The table below lists the volume per atom and density of 14 crystals of three elements, calculated with HSEsol in the unnamed code.

```
crystal,volume per atom (Å³),density (g/cm³)
InAu2Bi (P-6m2),23.24,12.8
In5Au6Bi (R32),22.19,12.3
WSiGe (I4mm),13.89,11.3
GaRh5P (P4/mmm),13.44,10.9
Ni6Cu2C (Fm-3m),9.99,9.1
GaNi5P (P4/mmm),10.91,8.6
Ti3Cu2Mo (P4/mmm),14.50,7.0
Nb2AlN (P6_3/mmc),13.53,7.0
CrMoP2 (P-3m1),12.74,6.8
LiInSn (half-Heusler),21.94,6.1
GaCuSe2 (I-42d),21.38,5.7
ZnGeAs2 (I-42d),22.09,5.4
V2AlN (P6_3/mmc),11.07,5.4
Sc2AlSi2 (Immm),17.09,3.4
```

The density and the volume per atom show no clear relation in this table. The density is the mean atomic mass divided by the volume per atom. With the mass in u and the volume in Å³, multiplying by 1.6605 gives the density in g/cm³.